A table of volume per atom, density of states near the Fermi level and formation energy for crystals that contain ruthenium

This table gives calculated volume per atom, density of states near the Fermi level and formation energy for 17 crystals that contain ruthenium. The calculations used r2SCAN and were run in VASP. Mean atomic masses were taken from the formulas rather than calculated.

```
crystal      structure  volume per atom (Å³)  DOS within 0.2 eV of the Fermi level (states/eV per atom)  formation energy (eV/atom)  mean atomic mass (u)
Co2RuSi6         P-3m1                 13.25                                                      0.320                     −0.3633                  43.0
Cr2FeRuN        P4/mmm                 10.57                                                      1.128                      0.0991                  55.0
PtRu9            P-6m2                 13.74                                                      0.850                      0.0051                 110.5
Ta3Ru           P4/mmm                 16.86                                                      0.380                     −0.3083                 161.0
CoIrRuW           Pmmm                 13.41                                                      0.443                     −0.0901                 134.0
RuO2          I4_1/amd                 11.98                                                      0.590                     −1.0002                  44.4
NbAlNiRu          P4mm                 13.92                                                      0.829                     −0.4473                  69.9
Ba2TaRuO6        Fm-3m                 13.37                                                      0.337                     −2.7830                  65.3
Ta2Ru3MoSi3       Amm2                 14.39                                                      0.592                     −0.5764                  93.9
RuW               Imma                 15.13                                                      0.980                      0.2423                 142.5
Ru5Si4Ge          R-3m                 12.66                                                      0.140                     −0.5478                  69.0
SrRuO3            Imma                 12.19                                                      0.242                     −2.0864                  47.3
Pd2Pt3RuSi3       Amm2                 14.46                                                      0.421                     −0.6358                 109.3
CoNiRuSi6         I4mm                 13.36                                                      0.325                     −0.3694                  43.0
Ti3Ru4          I4/mmm                 14.60                                                      1.023                     −0.2960                  78.3
RhRu9            P-6m2                 13.57                                                      0.828                     −0.0008                 101.3
V2Ir3Ru3          R-3m                 13.69                                                      0.769                     −0.3509                 122.7
```

Ordering the crystals by rising volume per atom puts them roughly in order of rising mean atomic mass too. Compare Ti3Ru4 and CoIrRuW. The volume per atom is 14.60 Å³ for Ti3Ru4 and 13.41 Å³ for CoIrRuW, so Ti3Ru4 has the larger volume per atom. Still, its mean atomic mass of 78.3 u is lower than the 134.0 u of CoIrRuW. Co2RuSi6 and Cr2FeRuN are another exception. Co2RuSi6 has the larger volume per atom (13.25 Å³ against 10.57 Å³), yet its mean atomic mass is lower than that of Cr2FeRuN: 43.0 u against 55.0 u. The 3 crystals that contain tantalum have a mean volume per atom of 14.87 Å³, the rest one of 13.32 Å³.